Computed density and mean nearest-neighbour distance in crystals of three elements

For this exercise I calculated the density and mean nearest-neighbour distance of 10 crystals of three elements with r2SCAN+rVV10, running the unnamed code, and collected the results in the table below. I did not calculate the mean atomic mass. It comes directly from the chemical formula.

| crystal | structure | density (g/cm³) | mean nearest-neighbour distance (Å) | mean atomic mass (u) |
|---|---|---|---|---|
| ScAlN2 | P-4m2 | 3.37 | 1.966 | 25 |
| ReMo3O12 | Pm | 5.69 | 1.779 | 42 |
| SrSiP2 | P3m1 | 2.82 | 2.365 | 44 |
| Y2SeO2 | I4/mmm | 5.51 | 2.425 | 58 |
| Ge3PbSe4 | Pm | 5.93 | 2.575 | 93 |
| AuPd5C2 | C2 | 11.71 | 2.062 | 94 |
| In2ICl | Amm2 | 4.98 | 2.962 | 98 |
| HfSnSe4 | P-3m1 | 6.57 | 2.689 | 102 |
| GaInTe2 | I222 | 6.10 | 2.874 | 110 |
| PtSnSb | Pmn2_1 | 10.37 | 2.661 | 145 |

On the whole, mean nearest-neighbour distance rises with mean atomic mass in this table, though not in every case. Among the exceptions I count PtSnSb and In2ICl. Here the crystal with the higher mean atomic mass, PtSnSb (145 u against 98 u), has the smaller mean nearest-neighbour distance (2.661 Å against 2.962 Å).